Listed here are 16 crystals of three elements with their maximum atomic spin moments. The values were calculated with r2SCAN, using VASP. The geometries were taken from an earlier relaxation with PBEsol. Unlike the other columns, the mean atomic mass comes from the formula rather than from the calculations.

| crystal | structure | max. spin moment of an atom (μB) | mean atomic mass (u) |
|---|---|---|---|
| Al2Co3Cu3 | Amm2 | 1.5 | 52.7 |
| V2CuS4 | spinel | 1.6 | 42.0 |
| CeCu2Ge2 | I4/mmm | 0.7 | 82.5 |
| Mn2AsP | P-6m2 | 2.9 | 53.9 |
| LaCoO3 | cubic perovskite | 1.3 | 49.2 |
| NdAl2Ni | Cmcm | 2.9 | 64.2 |
| ZnCoO2 | Cm | 2.5 | 39.1 |
| Cr3Pt2W3 | R32 | 1.8 | 137.2 |
| MnFeGe | P6_3/mmc | 2.9 | 61.1 |
| Fe3NiP2 | Pmn2_1 | 2.0 | 48.0 |
| CoNiPt | I4mm | 2.0 | 104.2 |
| MnGa2O4 | spinel | 4.4 | 36.9 |
| MnFeNi | I4mm | 3.1 | 56.5 |
| TaMnFe4 | P-6m2 | 3.4 | 76.5 |
| LiVBr4 | I4_1md | 1.9 | 62.9 |
| ScMn2Sb2 | P-3m1 | 3.9 | 79.7 |

The values give no sign of a systematic link between the maximum atomic spin moment and the mean atomic mass. The 6 crystals that contain manganese have a mean maximum atomic spin moment of 3.4 μB, against 1.8 μB for the others. At one end of the range stands MnGa2O4, with a maximum atomic spin moment of 4.4 μB. At the other stands CeCu2Ge2, with 0.7 μB.